I calculated the ionisation energy, band gap, surface energy and electron affinity of 7 films that contain bromine with PBE in GPAW 26.7.0. The results are in the table.

| crystal | crystal structure | film | ionisation energy (eV) | band gap (eV) | surface energy (J/m²) | electron affinity (eV) |
|---|---|---|---|---|---|---|
| Na2BrF(110) | P4/mmm | 11.2 Å | 6.519 | 4.44 | −0.072 | 2.077 |
| Ag3BrCl2(100) | Immm | 4.0 Å | 5.925 | 2.02 | 0.069 | 3.903 |
| PbSbBrO2(100) | I4mm | 3.9 Å | 5.677 | 2.58 | 0.216 | 3.096 |
| CsTlBrCl(110) | P4mm | 3.4 Å | 5.205 | 3.20 | 0.094 | 2.009 |
| K2IBr(110) | P4/mmm | 8.9 Å | 5.199 | 3.25 | 0.124 | 1.953 |
| GaCuAsBr(11-20) | R3m | 8.1 Å | 5.184 | 1.35 | 0.293 | 3.835 |
| CuBr(110) | zinc blende | 10.1 Å | 5.034 | 1.03 | 0.019 | 4.003 |

Of the crystals in the table, CuBr(110) has the largest electron affinity, 4.003 eV, and K2IBr(110) the smallest electron affinity, 1.953 eV. There is a tendency for the electron affinity to be smaller in crystals whose band gap is larger. An exception is Na2BrF(110): its band gap is larger than that of CsTlBrCl(110) (4.44 eV against 3.20 eV), yet its electron affinity is larger (2.077 eV against 2.009 eV).